Using UPET with PET-MAD-S 1.6, maximum zone-centre phonon frequency without LO shift, mean nearest-neighbour distance and density were calculated for 19 crystals of space group Imm2 that contain nitrogen. The table gives the results.

```
crystal,"max. phonon at Γ, no LO shift (cm⁻¹)",mean nearest-neighbour distance (Å),density (g/cm³)
Ti3MoN2,670.39,2.028,6.0
HfNbVN3,590.42,2.133,9.6
Hf3Ge3N8,887.75,1.959,8.7
HfTi4CN4,597.82,2.132,7.2
TiMoN2,593.42,2.154,7.3
TiRuMo2N2,513.25,2.089,8.7
B3PN2,1042.75,1.654,3.3
YSc2In2N5,620.83,2.288,6.3
B5Sb3N2,913.86,1.826,5.9
Al6InAs2N5,731.01,2.006,4.3
Zr2HfCN2,575.68,2.290,9.0
CaSi6N8,1092.05,1.760,3.0
Hf3TiVN5,584.73,2.177,10.9
Hf2Mo3SiCN3,671.45,2.160,9.4
Ti2MoCN2,666.26,2.111,6.5
Nb2RuWN3,594.71,2.117,10.7
YGaInN3,589.82,2.205,7.1
Ti2Mo2CN,670.92,2.035,7.0
NaNO2,1329.14,1.552,2.2
```

Broadly, where the maximum zone-centre phonon frequency without LO shift is higher, the mean nearest-neighbour distance is smaller. Not every pair fits. YSc2In2N5 has 620.83 cm⁻¹ for the maximum zone-centre phonon frequency without LO shift and TiRuMo2N2 has 513.25 cm⁻¹, but the mean nearest-neighbour distance of YSc2In2N5 (2.288 Å) is larger than that of TiRuMo2N2 (2.089 Å). Hf2Mo3SiCN3 is a further exception: its maximum zone-centre phonon frequency without LO shift of 671.45 cm⁻¹ is higher than the 594.71 cm⁻¹ of Nb2RuWN3, yet its mean nearest-neighbour distance, 2.160 Å, is larger than that of Nb2RuWN3 (2.117 Å). Calculations of this kind do not show whether all of these crystals can be made. Some exist only on paper.